## Elastic constant C13, band gap, mean nearest-neighbour distance and density for a set of crystals that contain oxygen

Calculations with r2SCAN, carried out in VASP, give the elastic constant C13, band gap, mean nearest-neighbour distance and density of the 11 crystals that contain oxygen listed below.

| crystal | structure | C13 (GPa) | band gap (eV) | mean nearest-neighbour distance (Å) | density (g/cm³) |
|---|---|---|---|---|---|
| ZrSiO4 | I4_1/amd | 154.2 | 5.23 | 1.71 | 4.6 |
| LaNbSi2O8 | I-4m2 | 126.1 | 2.66 | 1.74 | 4.9 |
| MgAs2O6 | P-42_1m | 125.8 | 0.80 | 1.78 | 5.1 |
| ThGeO4 | I4_1/amd | 120.3 | 4.63 | 1.86 | 7.1 |
| Cd2GeO4 | I-42d | 69.1 | 1.60 | 1.90 | 5.9 |
| MgBi2O6 | P-42_1m | 93.7 | 0.00 | 2.06 | 7.6 |
| SrNiO2 | P4/mmm | 58.8 | 0.00 | 2.09 | 5.7 |
| AgO | P4_2/mmc | 116.5 | 0.00 | 2.13 | 7.1 |
| InAgO | P4/mmm | 51.7 | 0.00 | 2.28 | 7.6 |
| YBiO3 | P-3m1 | 102.3 | 2.53 | 2.33 | 7.9 |
| Ca6SiGeO2 | P4/mmm | 27.0 | 0.21 | 2.55 | 3.0 |

Where the mean nearest-neighbour distance is larger, the elastic constant C13 is mostly lower. An exception to the tendency is found in AgO and Cd2GeO4, where the mean nearest-neighbour distance is larger for AgO (2.13 Å versus 1.90 Å) while the elastic constant C13 of AgO is higher (116.5 GPa versus 69.1 GPa). Among these crystals, the highest elastic constant C13 belongs to ZrSiO4 (154.2 GPa) and the lowest elastic constant C13 to Ca6SiGeO2 (27.0 GPa).